**Summary of elastic constant C33, mean nearest-neighbour distance, c-axis thermal expansion coefficient at 300 K and maximum zone-centre phonon frequency without LO shift across crystals that contain titanium**

This table holds elastic constant C33, mean nearest-neighbour distance, c-axis thermal expansion coefficient at 300 K and maximum zone-centre phonon frequency without LO shift of 7 crystals that contain titanium, each computed with PBEsol using VASP.

| crystal | C33 (GPa) | mean nearest-neighbour distance (Å) | c-axis thermal expansion coefficient at 300 K (×10⁻⁶/K) | max. phonon at Γ, no LO shift (cm⁻¹) |
|---|---|---|---|---|
| ZrTiN2 (P-6m2) | 585.1 | 2.1762 | 7 | 679.75 |
| TiAlCu (I4mm) | 182.1 | 2.5878 | 8 | 304.60 |
| TiAl (I4_1/amd) | 234.1 | 2.7030 | 9 | 347.97 |
| TiO (NiAs type) | 618.5 | 2.1357 | 0 | 497.73 |
| TiSiN2 (R-3m) | 615.5 | 1.9746 | 5 | 760.64 |
| TiTa3C4 (P4/mmm) | 697.5 | 2.1732 | 5 | 696.33 |
| TiSe (WC type) | 285.8 | 2.5709 | 8 | 292.87 |

The elastic constant C33 is highest for TiTa3C4 and lowest for TiAlCu, at 697.5 GPa and 182.1 GPa. Crystals with a larger c-axis thermal expansion coefficient at 300 K mostly have a lower elastic constant C33. Not every pair follows this. For TiAl the c-axis thermal expansion coefficient at 300 K is 9 ×10⁻⁶/K, for TiAlCu it is 8 ×10⁻⁶/K, yet the elastic constant C33 of TiAl, at 234.1 GPa, is higher than the 182.1 GPa of TiAlCu.